Computed elastic constant C11, Young's modulus and entropy at 298 K of crystals that contain sodium

Below are the elastic constant C11, Young's modulus and entropy at 298 K of 9 crystals that contain sodium, all calculated with PET-OMAD-S using UPET 0.3.1.

```
crystal	structure	C11 (GPa)	Young's modulus (GPa)	entropy at 298 K (J/(K·mol of atoms))
NaSnN	P6_3mc	162.64	98.28	26.44
NaTlO2	R-3m	160.02	100.21	27.37
Na2Se	antifluorite	42.25	34.69	37.83
NaScO2	R-3m	268.24	176.89	18.50
NaNbO3	R3c	204.10	136.48	21.39
NaSbO3	R-3	196.81	91.37	20.14
NaInSi	P4/nmm	52.86	35.71	38.70
Cs2NaYF6	Fm-3m	60.80	48.60	35.89
NaInO2	R-3m	216.24	141.95	22.32
```

At the top of the entropy at 298 K range is NaInSi with 38.70 J/(K·mol of atoms), and at the bottom is NaScO2 with 18.50 J/(K·mol of atoms). The entropy at 298 K and the elastic constant C11 tend to move in opposite directions in this set.

Against this trend, NaInO2 has an elastic constant C11 of 216.24 GPa, which is higher than the 196.81 GPa of NaSbO3, although its entropy at 298 K of 22.32 J/(K·mol of atoms) is higher than the 20.14 J/(K·mol of atoms) of NaSbO3. The mean entropy at 298 K is 21.94 J/(K·mol of atoms) for the 5 crystals that contain oxygen and 34.72 J/(K·mol of atoms) for all other crystals in the table.